# Computed formation energy and elastic constant C44 for a set of crystals that contain magnesium

This table contains 14 crystals that contain magnesium. Their formation energy and elastic constant C44 were not taken from experiment but calculated with MACE-MPA-0 in MACE 0.3.16.

| crystal | formation energy (eV/atom) | C44 (GPa) |
|---|---|---|
| MgCuSeS (P3m1) | -0.70 | 7 |
| Mg2Cd2SeS3 (P3m1) | -0.99 | 14 |
| Mg2SeS (P3m1) | -1.33 | 17 |
| MgZnHgO3 (P3m1) | -1.50 | 20 |
| Mg3AsP (P-3m1) | -0.60 | 21 |
| Mg2ZnAg3 (R-3m) | -0.14 | 25 |
| SrMgS2 (P4/mmm) | -1.60 | 31 |
| LiMg2Ga (Heusler) | -0.18 | 37 |
| Mg2In2O5 (P6_3/mmc) | -2.12 | 46 |
| LiMg2Sc3In2 (P-4m2) | -0.27 | 55 |
| MgAlGa3CdO8 (R3m) | -2.23 | 58 |
| MgTiO3 (R-3) | -3.12 | 73 |
| MgSnN2 (P-6m2) | -0.30 | 96 |
| MgGeN2 (P-6m2) | -0.26 | 126 |

Within this set of crystals, the formation energy cannot be inferred from the elastic constant C44, since no clear connection between the two is present. The formation energy ranges from -3.12 eV/atom for MgTiO3 to -0.14 eV/atom for Mg2ZnAg3.